### Mean nearest-neighbour distance, Poisson's ratio and longitudinal speed of sound of crystals that contain silicon

The mean nearest-neighbour distance, Poisson's ratio and longitudinal speed of sound given below for 11 crystals that contain silicon were obtained from PET-OMat-S calculations performed with UPET.

| crystal | structure | mean nearest-neighbour distance (Å) | Poisson's ratio | longitudinal speed of sound (km/s) |
|---|---|---|---|---|
| Si5Ge8Sn3 | Cm | 2.47 | 0.23 | 4.96 |
| Cr4GaSiC2 | P-6m2 | 2.12 | 0.26 | 7.19 |
| Si8GeSn2C | Cm | 2.29 | 0.26 | 5.94 |
| CoNiMoSi3 | R3m | 2.34 | 0.33 | 6.50 |
| ZrPtSi2 | Pmn2_1 | 2.59 | 0.34 | 5.00 |
| Mg6SiSn2 | Immm | 2.82 | 0.22 | 5.24 |
| CoPtSi2 | Pm | 2.33 | 0.30 | 5.56 |
| Si2GeC2 | Cm | 1.96 | 0.19 | 8.81 |
| Si2Ge3Sn | Imm2 | 2.48 | 0.22 | 5.06 |
| ZnInSiN3 | Cc | 1.86 | 0.27 | 6.89 |
| VCoSi4 | R-3m | 2.35 | 0.30 | 7.20 |

Mg6SiSn2 shows the largest mean nearest-neighbour distance of all entries, 2.82 Å. At the other end of the range lies ZnInSiN3, with 1.86 Å. As a rule, though not in every case, the longitudinal speed of sound is lower for crystals whose mean nearest-neighbour distance is larger. The trend does not hold for Mg6SiSn2 and Si5Ge8Sn3. The mean nearest-neighbour distance is larger for Mg6SiSn2 (2.82 Å) than for Si5Ge8Sn3 (2.47 Å), but the longitudinal speed of sound of Mg6SiSn2, 5.24 km/s, is higher than the 4.96 km/s of Si5Ge8Sn3. CoPtSi2 and VCoSi4 have almost the same mean nearest-neighbour distance (2.33 Å and 2.35 Å) but clearly different values of longitudinal speed of sound (5.56 km/s and 7.20 km/s).